Below are formation energy, band gap, mean nearest-neighbour distance and lattice parameter c for 6 crystals of space group P4/nmm that contain fluorine. They come from calculations with PBEsol, carried out in SIESTA.

| crystal | formation energy (eV/atom) | band gap (eV) | mean nearest-neighbour distance (Å) | c (Å) |
|---|---|---|---|---|
| BaAlGeF | -1.834 | 0.0 | 2.62 | 9.69 |
| BaGaGeF | -1.802 | 0.0 | 2.64 | 9.59 |
| BaCdPF | -1.969 | 1.1 | 2.66 | 9.37 |
| BaScGeF | -1.955 | 0.6 | 2.69 | 9.14 |
| BaCdAsF | -2.001 | 1.0 | 2.71 | 9.41 |
| BaCdSbF | -1.918 | 0.3 | 2.79 | 9.57 |

The lattice parameter c is largest for BaAlGeF, with 9.69 Å, and smallest for BaScGeF, with 9.14 Å. On the whole, the lattice parameter c falls as the band gap rises: where the band gap is larger, the lattice parameter c is mostly smaller. The tendency does not hold for BaCdPF and BaScGeF. Although BaCdPF has the larger band gap, 1.1 eV compared with 0.6 eV, its lattice parameter c of 9.37 Å is larger than the 9.14 Å of BaScGeF. The series BaCdPF 9.37 Å, BaCdAsF 9.41 Å, BaCdSbF 9.57 Å shows the lattice parameter c increasing with each step down the group.